Arsenic-doped crystals that contain selenium compared by substitution energy and change in volume per atom

For 10 arsenic-doped crystals that contain selenium, the table gives substitution energy and change in volume per atom. The values come from SevenNet-l3i5 calculations that I run in SevenNet.

```
crystal      crystal structure                                                              defect  substitution energy (eV)  change in volume (%)
Mg4Se3S                     Pm                                          As-doped, cell of 32 atoms                      2.25                  0.99
Li2Se             antifluorite                                          As-doped, cell of 48 atoms                      2.20                  0.61
NaInSe2                   R-3m                                          As-doped, cell of 28 atoms                      1.45                  0.53
Cd2HgSe3                 I-4m2                                          As-doped, cell of 30 atoms                      1.46                  0.15
Mg4TeSe3                   R3m  As-doped, −3% biaxial strain in the (0001) plane, cell of 32 atoms                      1.84                  0.09
BeSe               zinc blende                                          As-doped, cell of 54 atoms                      1.56                  0.07
Mg3Pb4Se4S3                R3m                                          As-doped, cell of 42 atoms                      1.33                  0.07
CdHgTeSe                   R3m                                          As-doped, cell of 28 atoms                      1.01                 -0.34
ZnCd5Te5Se                P3m1                                          As-doped, cell of 36 atoms                      0.97                 -1.03
MgCd5Te3Se3               P3m1                                          As-doped, cell of 36 atoms                      1.06                 -1.06
```

- Of all the crystals here, As-doped Mg4Se3S comes out with the highest substitution energy (2.25 eV), while As-doped ZnCd5Te5Se has the lowest (0.97 eV).
- As a rule, though not a strict one, a crystal with a higher substitution energy also has a larger change in volume per atom.
- As-doped Mg4TeSe3 and As-doped NaInSe2 go against this: As-doped Mg4TeSe3 has the higher substitution energy (1.84 eV against 1.45 eV), yet its change in volume per atom is smaller, 0.09 % against 0.53 %.
- Averaged over the crystals that contain cadmium, 4 in all, the substitution energy is 1.12 eV. For the rest it is 1.77 eV.

All defects here are neutral. Their energies assume that atoms are exchanged with the pure elements.